Calculated energy above the bulk and density of states near the Fermi level across sheets that contain tin

Covered here: 16 sheets that contain tin, each with its energy above the bulk and density of states near the Fermi level as calculated by PBE+D3(BJ) in VASP 6.6.1.

| crystal | form | energy above the bulk (J/m²) | DOS within 0.2 eV of the Fermi level (states/eV per atom) |
|---|---|---|---|
| VSnSeS3 | single layer | 0.41 | 0.483 |
| WMo2SnTe8 | 2 layers | 0.59 | 0.474 |
| NbSnS4 | 4 layers | 0.45 | 0.433 |
| ZrTi2SnTe8 | 2 layers | 0.54 | 0.426 |
| TaSnSe4 | 3 layers | 0.47 | 0.406 |
| SnTeSe | single layer | 0.43 | 0.404 |
| SiSnTe2S2 | 3 layers | 0.42 | 0.386 |
| MoSnSe2S2 | single layer | 0.50 | 0.368 |
| NbWSn2S8 | single layer | 0.44 | 0.367 |
| SnTeS | 2 layers | 0.37 | 0.325 |
| MgSnI2O2 | 2 layers | 0.40 | 0.298 |
| CuSn3O4 | 2 layers | 0.46 | 0.222 |
| TaSn2Se3S3 | single layer | 0.38 | 0.196 |
| HfSnSe2S2 | single layer | 0.36 | 0.172 |
| HgSnTeSe | 4 layers | 0.37 | 0.172 |
| HfTaSn2S8 | single layer | 0.37 | 0.144 |

Values of energy above the bulk range from 0.36 J/m² for HfSnSe2S2 up to 0.59 J/m² for WMo2SnTe8. Crystals with a higher density of states near the Fermi level mostly have a higher energy above the bulk as well, though not without exceptions. For VSnSeS3 (density of states near the Fermi level 0.483 states/eV per atom, energy above the bulk 0.41 J/m²) and MoSnSe2S2 (density of states near the Fermi level 0.368 states/eV per atom, energy above the bulk 0.50 J/m²), the tendency fails: the higher density of states near the Fermi level belongs to VSnSeS3, yet its energy above the bulk is lower. Close in density of states near the Fermi level, at 0.483 states/eV per atom and 0.474 states/eV per atom, the crystals VSnSeS3 and WMo2SnTe8 still differ markedly in energy above the bulk, with 0.41 J/m² and 0.59 J/m².